The following table contains calculated values: the effective electron mass and band gap of 8 crystals that contain barium, obtained with PW91 in SIESTA 5.4.2. The crystal structures had been relaxed with PBE before these calculations. The mean atomic mass follows from the formula and is therefore not a calculated result.

```
crystal,electron mass (mₑ),mean atomic mass (u),band gap (eV)
Ba3SrSn4O12 (P-42m),0.3,58,0.8
BaSr3Sn4O12 (P-42m),0.3,53,1.2
BaSrHfPbO6 (F-43m),0.3,71,2.0
Ba3Zr2HfO9 (P-3m1),0.5,61,3.2
BaSrHfTiO6 (F-43m),0.6,55,2.4
BaZrAl2O6 (R32),0.9,38,3.0
BaTeCNCl (P2_1/m),1.4,65,2.7
BaHfAl2O6 (Imm2),1.6,47,3.9
```

Of the crystals in the table, 4 contain strontium. Their mean effective electron mass is 0.4 mₑ, and that of the others 1.1 mₑ. As the band gap increases, the effective electron mass mostly increases too. Not every pair follows this pattern. For Ba3Zr2HfO9 the band gap is 3.2 eV and for BaTeCNCl it is 2.7 eV, so Ba3Zr2HfO9 has the larger band gap, yet the effective electron mass of Ba3Zr2HfO9, 0.5 mₑ, is smaller than the 1.4 mₑ of BaTeCNCl.

Calculations such as these say nothing about whether each crystal can be made, and some of the crystals exist only on paper.